### Calculated volume per atom and bulk modulus of crystals of space group Cm

This table contains 19 crystals of space group Cm together with their volume per atom and bulk modulus, each calculated with PET-OMAD-S+D3(BJ) as implemented in UPET.

| crystal | volume per atom (Å³) | bulk modulus (GPa) |
|---|---|---|
| ScB7N8 | 9.20 | 153.6 |
| MgZn2Si3N6 | 10.36 | 180.9 |
| Sc3Al3In2N8 | 10.44 | 179.8 |
| ScAl4InN6 | 11.55 | 178.7 |
| Y2ScAlN4 | 11.95 | 180.0 |
| Y4ScInN6 | 13.20 | 172.1 |
| YAl2In2N5 | 13.38 | 152.0 |
| Na2Li2VInO6 | 13.76 | 43.0 |
| W3MoSe2S6 | 17.03 | 80.4 |
| Al4Ga2AsP5 | 20.19 | 83.7 |
| Ga6SbAsP4 | 21.06 | 75.2 |
| AlGa7As5P3 | 21.09 | 75.0 |
| Ga4In2AsP5 | 21.59 | 75.8 |
| Al3Se2S | 22.34 | 37.8 |
| GeSnBi4Se8 | 25.78 | 40.5 |
| Bi2Sb2Te2Se3S | 26.81 | 46.3 |
| BiSb5Te6Se3 | 28.33 | 46.9 |
| GaIn4Sb2As3 | 28.38 | 54.2 |
| K4I2BrCl | 35.05 | 16.8 |

Of the crystals in the table, K4I2BrCl has the largest volume per atom (35.05 Å³) and ScB7N8 the smallest volume per atom (9.20 Å³). In general, the volume per atom is smaller where the bulk modulus is higher. An exception is Ga4In2AsP5: its bulk modulus is higher than that of Na2Li2VInO6 (75.8 GPa against 43.0 GPa), yet its volume per atom is larger (21.59 Å³ against 13.76 Å³). The mean volume per atom is 11.44 Å³ over the 7 entries that contain nitrogen and 23.45 Å³ over all other entries. It cannot be concluded from these calculations that all of the crystals can be made. Some have not been realized outside computation.